**Sheets that contain sulfur and their computed mean nearest-neighbour distance, layer spacing and band gap**

Below are mean nearest-neighbour distance, layer spacing and band gap of 10 sheets that contain sulfur. They come from r2SCAN+D3(BJ)-ATM calculations run in the unnamed code.

<table>
<tr><th>crystal</th><th>form</th><th>mean nearest-neighbour distance (Å)</th><th>layer spacing (Å)</th><th>band gap (eV)</th></tr>
<tr><td>TiSnSe2S2</td><td>3 layers</td><td>2.51</td><td>6.0566</td><td>0.000</td></tr>
<tr><td>Sn2SeS3</td><td>4 layers</td><td>2.59</td><td>6.0754</td><td>1.067</td></tr>
<tr><td>WTeS</td><td>4 layers</td><td>2.52</td><td>6.7279</td><td>0.000</td></tr>
<tr><td>Li3AlGa2S6</td><td>3 layers</td><td>2.32</td><td>5.1451</td><td>2.657</td></tr>
<tr><td>MoS2</td><td>2 layers</td><td>2.40</td><td>6.2434</td><td>1.267</td></tr>
<tr><td>V2Pd3S8</td><td>3 layers</td><td>2.18</td><td>6.5200</td><td>1.328</td></tr>
<tr><td>GaInTeS</td><td>turned 180°, S over Ga</td><td>2.59</td><td>8.3699</td><td>1.437</td></tr>
<tr><td>ReMoS4</td><td>4 layers</td><td>2.38</td><td>6.1931</td><td>0.000</td></tr>
<tr><td>NbSnS4</td><td>3 layers</td><td>2.48</td><td>5.8102</td><td>0.000</td></tr>
<tr><td>NbReMoS6</td><td>2 layers</td><td>2.40</td><td>6.2514</td><td>0.867</td></tr>
</table>

The mean nearest-neighbour distance and the layer spacing show no clear relation in this table.